### Crystals that contain oxygen: effective electron mass and minimum direct gap

For 9 crystals that contain oxygen, effective electron mass and minimum direct gap were calculated with HLE17 using VASP 6.6.1. The results are given below. Structures used here come from an earlier relaxation with r2SCAN.

| crystal | structure | electron mass (mₑ) | minimum direct gap (eV) |
|---|---|---|---|
| AgBO2 | I-42d | 0.49 | 3.1 |
| ScAlSb2O6 | R3m | 0.66 | 4.1 |
| Ba2TiPbO6 | Fm-3m | 0.36 | 1.5 |
| Zn2AgBO4 | I-42m | 0.35 | 2.6 |
| NaBO2 | I-42d | 0.58 | 8.0 |
| GeO2 | P3_121 | 0.52 | 4.3 |
| MgAs2O6 | P-42_1m | 0.25 | 0.4 |
| MgSb2O6 | P-42_1m | 0.24 | 0.3 |
| In4AgAu3O8 | Imm2 | 0.37 | 0.6 |

NaBO2 has the largest minimum direct gap, at 8.0 eV. MgSb2O6 has the smallest, at 0.3 eV. A larger minimum direct gap mostly goes with a larger effective electron mass in this table. Compared with In4AgAu3O8, Zn2AgBO4 has a larger minimum direct gap (2.6 eV against 0.6 eV) but a smaller effective electron mass (0.35 mₑ against 0.37 mₑ), contrary to the tendency. Mean minimum direct gap: 4.6 eV for the 3 crystals that contain boron, 1.9 eV for the remaining ones.